We calculated the longitudinal speed of sound and maximum zone-centre phonon frequency without LO shift of 9 crystals that contain zirconium with PET-OMat-S, using UPET 0.3.1, and collected the results in this table. No calculation is needed for the mean atomic mass, since the formula fixes it.

| crystal | structure | mean atomic mass (u) | longitudinal speed of sound (km/s) | max. phonon at Γ, no LO shift (cm⁻¹) |
|---|---|---|---|---|
| Zr4Si3Ge | P2/m | 65.2 | 5.0 | 355 |
| Zr2Hf3CN4 | R3m | 78.6 | 6.3 | 607 |
| BaZrInSi2 | Cmmm | 79.9 | 3.7 | 422 |
| Zr2CrMo5N8 | P2/m | 51.6 | 7.9 | 579 |
| ZrNb3Si4 | Pm | 60.3 | 7.0 | 433 |
| Zr3Sn3N8 | R-3m | 53.0 | 6.7 | 749 |
| ZrTaSi2 | Pmc2_1 | 82.1 | 6.0 | 421 |
| Zr5SnN8 | F-43m | 49.1 | 7.0 | 737 |
| Zr4Ir7Ge6 | Im-3m | 126.2 | 5.0 | 257 |

In most cases, the crystals with a higher maximum zone-centre phonon frequency without LO shift show a lower mean atomic mass. Zr2Hf3CN4 and ZrNb3Si4 go against the trend. With 607 cm⁻¹ against 433 cm⁻¹, Zr2Hf3CN4 has the higher maximum zone-centre phonon frequency without LO shift, yet its mean atomic mass of 78.6 u is higher than the 60.3 u of ZrNb3Si4.

Calculations like these don't show whether all of these crystals can actually be made, and some of them exist only on paper.